The table lists the longitudinal speed of sound, density, formation energy and Young's modulus of 10 crystals that contain germanium. All values were calculated with PET-MAD-S 1.6 in UPET.

| crystal | structure | longitudinal speed of sound (km/s) | density (g/cm³) | formation energy (eV/atom) | Young's modulus (GPa) |
|---|---|---|---|---|---|
| Si5GePbC5 | Cm | 7.6 | 5.09 | 0.37 | 258.1 |
| Si21GeSn2 | Cmm2 | 6.8 | 2.76 | 0.16 | 100.8 |
| Si3Ge | Fmm2 | 6.7 | 2.97 | 0.12 | 108.5 |
| TaNbW2Si6Ge2 | Pm | 6.3 | 9.25 | -0.27 | 341.5 |
| Cu12SiGeSn2 | Fmm2 | 4.5 | 8.77 | 0.01 | 116.2 |
| Ge4Te3S | Pm-3m | 4.3 | 5.83 | 0.00 | 94.3 |
| Sr2Al3Ge3PbH3 | R3 | 4.2 | 4.81 | -0.34 | 75.6 |
| Ge6TeSe5 | C2/m | 3.8 | 5.59 | -0.12 | 74.6 |
| Na2CdGe | F-43m | 3.5 | 4.52 | -0.15 | 45.4 |
| GeSn14C | F-43m | 3.5 | 5.74 | 0.22 | 51.2 |

Split the table. The 5 crystals that contain silicon average 6.4 km/s in longitudinal speed of sound. The others average 3.9 km/s. There is a positive tendency. Where the longitudinal speed of sound is higher, the Young's modulus is mostly higher too. Compare Si21GeSn2 and TaNbW2Si6Ge2. The longitudinal speed of sound of Si21GeSn2 is higher: 6.8 km/s against 6.3 km/s. But its Young's modulus is lower: 100.8 GPa against 341.5 GPa. Whether each crystal can be made remains open. Some appear only on paper.